We ran r2SCAN+D3(BJ) calculations in GPAW for 10 crystals that contain mercury. The table gives the resulting Young's modulus and density for each of them.

| crystal | structure | Young's modulus (GPa) | density (g/cm³) |
|---|---|---|---|
| LiMg2Hg | Heusler | 85.1 | 5.70 |
| Zn3HgSe2S2 | P3m1 | 68.9 | 5.76 |
| Mg3HgSe2S2 | P3m1 | 46.0 | 4.12 |
| NaHgP | P6_3mc | 38.9 | 5.68 |
| HgCdSe2 | P-4m2 | 37.3 | 6.78 |
| HgTe | zinc blende | 36.9 | 7.80 |
| HgCdTe2 | P3m1 | 36.5 | 6.80 |
| HgSe | zinc blende | 34.4 | 7.91 |
| HgCl | I4/mmm | 20.2 | 7.22 |
| HgI | I4/mmm | 19.8 | 7.62 |

The Young's modulus is highest for LiMg2Hg (85.1 GPa) and lowest for HgI (19.8 GPa). The Young's modulus and the density tend to move in opposite directions: where the Young's modulus is higher, the density is usually lower. An exception: LiMg2Hg has a Young's modulus of 85.1 GPa and Mg3HgSe2S2 one of 46.0 GPa, so the Young's modulus of LiMg2Hg is higher. Even so, the density of LiMg2Hg (5.70 g/cm³) is higher than that of Mg3HgSe2S2 (4.12 g/cm³).